**Computed lattice parameter b and density for a set of crystals of space group Cmmm that contain sulfur**

All entries in the table below, the lattice parameter b and density of 9 crystals of space group Cmmm that contain sulfur, are results of calculations with LDA performed in SIESTA 5.4.2.

```
crystal      b (Å)  density (g/cm³)
VGaS4       8.2040            3.809
GeSnS2O2    8.3087            5.170
HfW3S4O4    8.4458            8.856
SnPb3S4    11.6890            7.223
NbCrS4      8.0905            4.250
NbVS4       8.2283            4.199
TaSO        8.4466            8.595
HfNb3S4O4   8.5120            5.929
Hf3TiS8    12.2639            6.370
```

The lattice parameter b is largest for Hf3TiS8 (12.2639 Å) and smallest for NbCrS4 (8.0905 Å). There is a general tendency for the density to be higher where the lattice parameter b is larger. The tendency breaks down for Hf3TiS8 and HfW3S4O4: Hf3TiS8 has the larger lattice parameter b of the two (12.2639 Å against 8.4458 Å), yet its density (6.370 g/cm³) is lower than that of HfW3S4O4 (8.856 g/cm³). Although HfW3S4O4 and HfNb3S4O4 share nearly the same lattice parameter b (8.4458 Å versus 8.5120 Å), they differ clearly in density, at 8.856 g/cm³ and 5.929 g/cm³.